Using VASP 6.6.1 at the HSE06 level, we computed the minimum direct gaps of 19 crystals that contain lithium. The table collects these results. We did not relax the structures again, since they had already been relaxed with r2SCAN. The column with the mean atomic mass comes straight from the formula, not from the calculations.

```
crystal	mean atomic mass (u)	minimum direct gap (eV)
LiInO2 (R-3m)	38.44	4.092
Li2MgSiSe3S (Cm)	41.91	3.580
LiIn5Se8 (F-43m)	86.63	0.664
Li2SnF6 (P-31m)	27.40	7.778
LiCu2SbS4 (I-42m)	48.00	1.276
LiYTi2O6 (Pmn2_1)	28.76	4.501
Li7TaAs4 (C2/c)	44.10	2.414
Li5Cl2F3 (R-3m)	16.26	6.238
Li2TaNbO6 (R-3)	38.37	4.303
LiBrO3 (R3m)	26.97	5.506
LiScAg2Cl6 (Fm-3m)	48.03	3.165
LiBeSb (P6_3mc)	45.90	1.753
LiTaCu2S4 (P-42m)	55.40	3.313
LiSbO3 (R-3)	35.34	5.043
LiInS2 (R-3m)	46.47	2.847
LiBiTeO6 (Imma)	48.83	1.631
Na3LiO2 (Pn-3m)	17.98	4.001
LiInSe2 (R-3m)	69.93	1.892
LiNbS3 (R3c)	39.21	1.715
```

In most cases, the crystal with the larger minimum direct gap has the lower mean atomic mass. LiTaCu2S4 and LiNbS3 go against this. The minimum direct gap is larger for LiTaCu2S4 (3.313 eV) than for LiNbS3 (1.715 eV), whereas the mean atomic mass of LiTaCu2S4, 55.40 u, is higher than that of LiNbS3, 39.21 u.

A second exception is LiSbO3 compared with Na3LiO2: the minimum direct gap of LiSbO3 is larger (5.043 eV against 4.001 eV), yet its mean atomic mass is higher (35.34 u against 17.98 u). The 3 crystals that contain selenium have a mean minimum direct gap of 2.045 eV, the others one of 3.724 eV.